## A comparison of density and formation energy in crystals of space group P3m1

This table reports calculated density and formation energy for 18 crystals of space group P3m1. All values come from r2SCAN calculations performed in VASP 6.6.1.

| crystal | density (g/cm³) | formation energy (eV/atom) |
|---|---|---|
| CsMgBiH6 | 3.45 | 0.080 |
| TiCr3Mo4N8 | 7.82 | -0.641 |
| GaInBN3 | 6.02 | -0.179 |
| SiGe7 | 4.97 | 0.018 |
| Ga5InN6 | 6.26 | -0.533 |
| Ga2InBi2Sb | 6.63 | -0.095 |
| In3SbP2 | 5.09 | -0.272 |
| AlGa4InAs6 | 5.08 | -0.444 |
| ZnCdTeSe | 5.55 | -0.666 |
| Al6AsP2N3 | 3.09 | -0.800 |
| AgGaS2 | 5.32 | -0.493 |
| ZrSi5Ge6 | 4.11 | 0.113 |
| MgHg2S3 | 5.79 | -0.672 |
| RuWCN | 12.65 | 0.082 |
| Al2In4Sb5N | 5.24 | 0.031 |
| AlIn3As3P | 4.94 | -0.422 |
| AgAuSn2 | 9.76 | -0.039 |
| CoNiPdSi6 | 5.30 | -0.316 |

For the crystals listed, formation energy and density appear to be unrelated, at least in any clear way. Among the crystals in the table, RuWCN has the highest density, at 12.65 g/cm³, and Al6AsP2N3 has the lowest density, at 3.09 g/cm³.